# Linear thermal expansion coefficient at 300 K, Poisson's ratio, density and heat capacity at 300 K computed for crystals of space group C2/m

The linear thermal expansion coefficient at 300 K, Poisson's ratio, density and heat capacity at 300 K of 9 crystals of space group C2/m are given in the table. All of them were obtained from calculations with PET-OMAD-S in UPET.

```
crystal     linear thermal expansion at 300 K (×10⁻⁶/K)  Poisson's ratio  density (g/cm³)  isobaric heat capacity at 300 K (J/(K·mol of atoms))
Ba3SrLi4P4                                        17.50             0.20            3.757                                                 23.25
Na3Sc2InS6                                        17.21             0.24            3.212                                                 23.58
BaSrCd4As4                                        15.61             0.27            6.236                                                 24.75
NbAs2                                              8.16             0.25            7.563                                                 23.53
WAs2                                               7.27             0.27           11.030                                                 23.64
TaP2                                               4.69             0.24            8.637                                                 21.79
TiO2                                               3.97             0.35            3.748                                                 18.77
Sc2Si2O7                                           1.73             0.31            3.394                                                 16.93
Lu2Si2O7                                          −1.82             0.31            6.148                                                 17.80
```

As a rough guide, the crystals whose Poisson's ratio is higher are mostly the ones whose linear thermal expansion coefficient at 300 K is smaller. The tendency does not hold for BaSrCd4As4 and TaP2. Although BaSrCd4As4 has a higher Poisson's ratio (0.27 against 0.24), its linear thermal expansion coefficient at 300 K (15.61 ×10⁻⁶/K) is larger than that of TaP2 (4.69 ×10⁻⁶/K). Averaged over the 3 crystals that contain oxygen, the Poisson's ratio is 0.32. For the remaining crystals the mean is 0.24. The Poisson's ratio ranges from 0.20 for Ba3SrLi4P4 up to 0.35 for TiO2.